Table of density of states near the Fermi level, formation energy and mean nearest-neighbour distance for crystals that contain niobium

Listed below are 10 crystals that contain niobium with their density of states near the Fermi level, formation energy and mean nearest-neighbour distance. All values were computed with revTPSS using VASP.

\begin{tabular}{lrrrr}
\hline
crystal & structure & DOS within 0.2 eV of the Fermi level (states/eV per atom) & formation energy (eV/atom) & mean nearest-neighbour distance (Å) \\
\hline
NbAl3 & I4/mmm & 0.4 & -0.3547 & 2.741 \\
NbRu & CsCl type & 1.5 & -0.1716 & 2.726 \\
NbRe2 & I4/mmm & 0.8 & 0.0207 & 2.721 \\
HfNbSi & Ima2 & 0.6 & -0.7730 & 2.648 \\
Ti2NbVSi4 & Pmmm & 0.5 & -0.5501 & 2.538 \\
NbN & WC type & 0.1 & -1.1200 & 2.229 \\
TaNbN2 & P-6m2 & 0.1 & -1.2270 & 2.226 \\
NbN & rock salt & 0.5 & -0.9075 & 2.222 \\
NbWC2 & Pmm2 & 0.6 & -0.2032 & 2.205 \\
HfTa2NbV2C4 & Pm & 0.3 & -0.6388 & 2.137 \\
\hline
\end{tabular}

No crystal in the table exceeds NbRe2 in formation energy (0.0207 eV/atom), and none falls below TaNbN2 (-1.2270 eV/atom). A higher density of states near the Fermi level mostly goes with a higher formation energy in these crystals.

A deviation: HfNbSi has density of states near the Fermi level 0.6 states/eV per atom and formation energy -0.7730 eV/atom, while NbAl3 has density of states near the Fermi level 0.4 states/eV per atom and formation energy -0.3547 eV/atom. Although the density of states near the Fermi level of HfNbSi is higher, its formation energy is lower. Mean formation energy: -1.0848 eV/atom for the 3 crystals that contain nitrogen, -0.3815 eV/atom for the rest.